## Worked example: minimum direct gaps of crystals of space group P3m1

Here are 7 crystals of space group P3m1 together with their minimum direct gaps. These values are calculated, not measured: the method is rSCAN, and the program is VASP. The structures used here were relaxed beforehand with r2SCAN. Note the difference in kind here: the mean atomic mass comes from the formula alone, not from the calculations.

```
crystal     minimum direct gap (eV)  mean atomic mass (u)
AlGaBN3                        3.83                  24.9
YAlBN3                         2.36                  28.1
Ga3AlN4                        2.78                  36.5
Mg2ZnCdS4                      2.50                  44.3
AlGaIn6N8                      0.69                  56.1
MgCd2Hg3S6                     0.59                  86.9
Zn2HgTe2Se                     0.45                 110.9
```

The minimum direct gap ranges from 0.45 eV for Zn2HgTe2Se up to 3.83 eV for AlGaBN3. In most rows, the mean atomic mass is lower when the minimum direct gap is larger. This is a tendency rather than a strict rule.

A departure from this is found for Ga3AlN4 and YAlBN3. Although the minimum direct gap of Ga3AlN4 is larger (2.78 eV versus 2.36 eV), its mean atomic mass is higher (36.5 u versus 28.1 u). The mean minimum direct gap is 2.42 eV for the 4 crystals that contain aluminium and 1.18 eV for those that do not.

Some of the crystals in this list exist only on paper. Calculations of this kind do not settle whether all of them can be made.